Calculated values of mean nearest-neighbour distance, bulk modulus and density follow for 14 crystals that contain selenium. Method: PBE. Program: VASP.

| crystal | structure | mean nearest-neighbour distance (Å) | bulk modulus (GPa) | density (g/cm³) |
|---|---|---|---|---|
| Mg3Cd3SeS5 | P3m1 | 2.517 | 52.76 | 3.6 |
| In4Se3S3 | R32 | 2.665 | 62.52 | 5.3 |
| CsAu3Se2 | P-3m1 | 2.711 | 7.01 | 7.0 |
| Sc4SeN3 | Pm-3m | 2.402 | 148.97 | 4.5 |
| SnPb3Se2S2 | Pmmm | 3.025 | 49.79 | 7.1 |
| MgZn2CdTe3Se | Pm | 2.642 | 41.09 | 4.9 |
| SnPb3Se4 | P4/mmm | 3.071 | 46.37 | 7.4 |
| MgCd2SeS2 | P3m1 | 2.550 | 50.69 | 4.1 |
| SrPb3Se4 | Pm-3m | 3.117 | 45.97 | 7.0 |
| Ga2HgSe4 | I-4 | 2.494 | 31.14 | 5.7 |
| Cd2HgSe3 | Imm2 | 2.692 | 44.05 | 6.1 |
| MnSe | wurtzite | 2.571 | 50.55 | 4.2 |
| Cd2Hg2SeS3 | Pmm2 | 2.592 | 49.62 | 6.1 |
| AlPbAsSe | P4/mmm | 2.878 | 56.76 | 6.6 |

SrPb3Se4 has the largest mean nearest-neighbour distance in the table, at 3.117 Å, and Sc4SeN3 the smallest, at 2.402 Å. Crystals with a larger mean nearest-neighbour distance mostly have a higher density as well. MnSe and Ga2HgSe4 are an exception. The mean nearest-neighbour distance of MnSe, 2.571 Å, exceeds that of Ga2HgSe4, 2.494 Å, yet the density of MnSe is lower: 4.2 g/cm³ against 5.7 g/cm³. Likewise for Mg3Cd3SeS5 and Sc4SeN3. The mean nearest-neighbour distance of Mg3Cd3SeS5 is larger (2.517 Å against 2.402 Å), but its density is lower (3.6 g/cm³ against 4.5 g/cm³). Calculations of this kind do not show whether all of these crystals can be made. Some exist only on paper.